## Computed effective electron mass and band gap of selected crystals that contain selenium

This table contains 18 crystals that contain selenium together with their effective electron mass and band gap, each calculated with LDA as implemented in GPAW 26.7.0. Prior to these calculations, the crystal structures were relaxed with r2SCAN+D3(BJ).

| crystal | electron mass (mₑ) | band gap (eV) |
|---|---|---|
| Mo4TeSe4S3 (P3m1) | 0.575 | 0.3 |
| In4TeSeS2 (Pm) | 0.092 | 0.4 |
| Hf3Se5S (R3) | 0.453 | 0.4 |
| HfPtSe2S2 (Pm) | 0.396 | 0.5 |
| Sn5Se7S3 (P3m1) | 0.345 | 0.5 |
| ScSb3Te2Se4 (Cm) | 0.226 | 0.6 |
| Mo4TeSe3S4 (Pm) | 0.652 | 0.6 |
| W3MoTe2Se2S4 (Pm) | 0.534 | 0.6 |
| TeSe11 (C2) | 0.166 | 0.7 |
| Ga6Te2Se3S (Cm) | 0.136 | 0.7 |
| MoSeS (P6_3mc) | 0.584 | 0.7 |
| Ga8Te2Se3S3 (Cm) | 0.145 | 0.7 |
| W4TeSe3S4 (Pm) | 0.468 | 0.8 |
| W2Mo2TeSe7 (Pm) | 0.706 | 0.8 |
| Hg2SeS (P2_1/m) | 0.338 | 0.9 |
| SnSe2 (Ibam) | 0.481 | 1.1 |
| Bi2Se2ICl (Pmn2_1) | 0.306 | 1.3 |
| P8TeSe11 (P1) | 0.920 | 1.5 |

Among the listed crystals, the effective electron mass is largest for P8TeSe11 (0.920 mₑ) and smallest for In4TeSeS2 (0.092 mₑ). No clear relation between the effective electron mass and the band gap is apparent in this table. Averaged over the 5 crystals that contain molybdenum, the effective electron mass is 0.610 mₑ, while the other crystals give a mean of 0.344 mₑ.